### Electron affinity, ionisation energy and band gap across a set of films that contain cadmium

The table covers 8 films that contain cadmium. For each one it lists the electron affinity, ionisation energy and band gap, as calculated in VASP with HSE06. The structures used here had already been relaxed with another method, PBE.

| crystal | crystal structure | film | electron affinity (eV) | ionisation energy (eV) | band gap (eV) |
|---|---|---|---|---|---|
| ZnCdO2(11-20) | P3m1 | 6.9 Å | 4.57 | 6.799 | 2.230 |
| CdHgS2(11-20) | R3m | 8.4 Å | 4.41 | 6.412 | 2.000 |
| MgZn2CdO4(11-20) | P3m1 | 8.4 Å | 4.09 | 6.813 | 2.722 |
| Cd2TeSe(11-20) | P3m1 | 9.1 Å | 3.89 | 6.119 | 2.233 |
| CdHgTeSe(11-20) | R3m | 4.6 Å | 3.58 | 5.891 | 2.311 |
| MnCdS2(11-20) | R3m | 4.1 Å | 3.46 | 5.842 | 2.385 |
| Cd2AsCl(11-20) | P3m1 | 4.5 Å | 3.42 | 5.920 | 2.503 |
| BaCd2As2(10-11) | P-3m1 | 3.5 Å | 2.69 | 4.247 | 1.553 |

- The largest electron affinity in the table belongs to ZnCdO2(11-20), at 4.57 eV, and the smallest to BaCd2As2(10-11), at 2.69 eV.
- On the whole, electron affinity and ionisation energy move in the same direction here. Crystals with a larger electron affinity mostly show a higher ionisation energy.
- The tendency does not hold everywhere. Take ZnCdO2(11-20) and MgZn2CdO4(11-20): ZnCdO2(11-20) has the larger electron affinity, 4.57 eV against 4.09 eV, but its ionisation energy of 6.799 eV is lower than the 6.813 eV of MgZn2CdO4(11-20).